Density of states near the Fermi level and volume per atom of crystals that contain aluminium

Using the unnamed code with PBEsol, the density of states near the Fermi level and volume per atom were calculated for 9 crystals that contain aluminium, and the results are collected in the table below.

| crystal | structure | DOS within 0.2 eV of the Fermi level (states/eV per atom) | volume per atom (Å³) |
|---|---|---|---|
| V3Al2MoN2 | P3m1 | 0.705 | 11.70 |
| TiAl2W | P4/mmm | 0.669 | 15.38 |
| NbAl6Mo | P4/mmm | 0.499 | 15.24 |
| Al2PCl | R-3m | 0.429 | 18.87 |
| AlIn | Fd-3m | 0.476 | 21.57 |
| Th2AlAu3 | P-6m2 | 0.824 | 21.93 |
| SrAl2Ge2 | P-3m1 | 0.123 | 22.67 |
| Al5Ni2Cu3 | Cm | 0.288 | 13.14 |
| Al3Ag | Pmmm | 0.325 | 16.33 |

No clear tendency links the volume per atom to the density of states near the Fermi level in these results. AlIn and Th2AlAu3 are almost equal in volume per atom, at 21.57 Å³ and 21.93 Å³, yet they differ clearly in density of states near the Fermi level, which is 0.476 states/eV per atom for AlIn and 0.824 states/eV per atom for Th2AlAu3. The largest volume per atom is found for SrAl2Ge2 and the smallest for V3Al2MoN2, with values of 22.67 Å³ and 11.70 Å³.